Table 1 gives calculated values of density, formation energy and volume per atom for 9 crystals of space group P3 that contain nitrogen. The calculations used r2SCAN and were run in VASP.

```
crystal           density (g/cm³)  formation energy (eV/atom)  volume per atom (Å³)
Ta4NbVN6                    11.88                     −1.3301                 11.08
Ta3Nb2VN6                   10.77                     −1.3282                 11.09
Ta2Nb3VN6                    9.67                     −1.3232                 11.10
Ta2WN3                      14.45                     −0.9629                 11.26
Ta2RuN3                     12.37                     −0.7223                 11.30
ZrHf2W3N6                   12.92                     −1.1848                 11.60
Sc3Al3Ga3In2BN12             4.83                     −1.0518                 11.95
Ta3W3C2N                    16.07                     −0.4483                 13.01
Ta3Nb3CN2                   11.74                     −0.9503                 13.54
```

Crystals with a higher formation energy tend to have a larger volume per atom. One exception concerns Ta2WN3 and ZrHf2W3N6. Of the two, Ta2WN3 has the higher formation energy, at −0.9629 eV/atom compared with −1.1848 eV/atom. Its volume per atom of 11.26 Å³ is nevertheless smaller than the 11.60 Å³ found for ZrHf2W3N6. With −0.9629 eV/atom and −0.9503 eV/atom, the formation energies of Ta2WN3 and Ta3Nb3CN2 are close. Their volumes per atom of 11.26 Å³ and 13.54 Å³ are not.